I used the unnamed code with r2SCAN+D3(BJ) to calculate the defect formation energy, maximum shift of a host atom and density of states near the Fermi level of 8 hydrogen interstitials. The table collects the results.

| crystal | crystal structure | defect | defect formation energy (eV) | max. shift of a host atom (Å) | DOS within 0.4 eV of the Fermi level (states/eV per atom) |
|---|---|---|---|---|---|
| Mo3B2 | P4/mbm | H interstitial, cell of 31 atoms | 0.95 | 0.079 | 0.48 |
| PtTe2 | CdI2 type | H interstitial, cell of 28 atoms | 0.94 | 0.483 | 0.35 |
| W3MoTe4S4 | Pm | H interstitial, cell of 25 atoms | 0.90 | 0.249 | 0.26 |
| W2Te3Se | Pm | H interstitial, cell of 25 atoms | 0.72 | 0.076 | 0.26 |
| MoTe2 | P2_1/m | H interstitial, cell of 25 atoms | 0.59 | 0.116 | 0.32 |
| WN | wurtzite | H interstitial, cell of 37 atoms | −0.20 | 0.065 | 0.58 |
| NbSeS | Pm | H interstitial, cell of 37 atoms | −0.60 | 0.131 | 0.52 |
| PdF5 | C2/c | H interstitial, cell of 37 atoms | −3.34 | 0.383 | 0.75 |

The maximum shift of a host atom of the H interstitial in PtTe2, 0.483 Å, is the largest in the table, and that of the H interstitial in WN, 0.065 Å, is the smallest. There is no clear tendency linking the maximum shift of a host atom with the density of states near the Fermi level among these crystals.

I consider only neutral defects, with energies given for atoms exchanged with the pure elements.